Each of the 15 sheets that contain sulfur below appears with its ionisation energy and electron affinity. The values come from calculations with LDA in SIESTA. All calculations start from structures that PBE+D3(BJ) had already relaxed.

| crystal | form | ionisation energy (eV) | electron affinity (eV) |
|---|---|---|---|
| Mo2SeS3 | 2 layers | 5.271 | 4.273 |
| MgAu2SiS4 | 2 layers | 5.614 | 3.818 |
| Ga3Se2S | 2 layers | 5.667 | 4.127 |
| GaS | 4 layers | 5.732 | 4.091 |
| W2SeS3 | 2 layers | 5.768 | 4.444 |
| Al2SeS | turned 180°, Se over S | 5.790 | 4.104 |
| Ta2S5 | 2 layers | 6.068 | 5.974 |
| Ga8Se7S | single layer | 6.095 | 4.085 |
| ZrTi2SnS8 | 2 layers | 6.243 | 6.114 |
| InS | 2 layers | 6.249 | 4.968 |
| Pd3P2S8 | 2 layers | 6.285 | 4.758 |
| Sn2SeS3 | 2 layers | 6.305 | 5.447 |
| TiSeS | 2 layers | 6.460 | 6.199 |
| HfSnS4 | 2 layers | 6.569 | 6.452 |
| SnS2 | single layer | 6.847 | 5.451 |

SnS2 has the highest ionisation energy in the table, 6.847 eV, and Mo2SeS3 the lowest, 5.271 eV. A higher ionisation energy usually goes with a larger electron affinity, although the trend is not strict. Ga8Se7S and Mo2SeS3 run against this trend: Ga8Se7S has the higher ionisation energy (6.095 eV against 5.271 eV), yet its electron affinity is smaller, 4.085 eV against 4.273 eV. Of the crystals in the table, 4 contain tin. Their mean ionisation energy is 6.491 eV, against 5.909 eV for the remainder. With almost equal ionisation energy (6.243 eV for ZrTi2SnS8, 6.285 eV for Pd3P2S8), the two crystals still reach quite different values of electron affinity, 6.114 eV and 4.758 eV.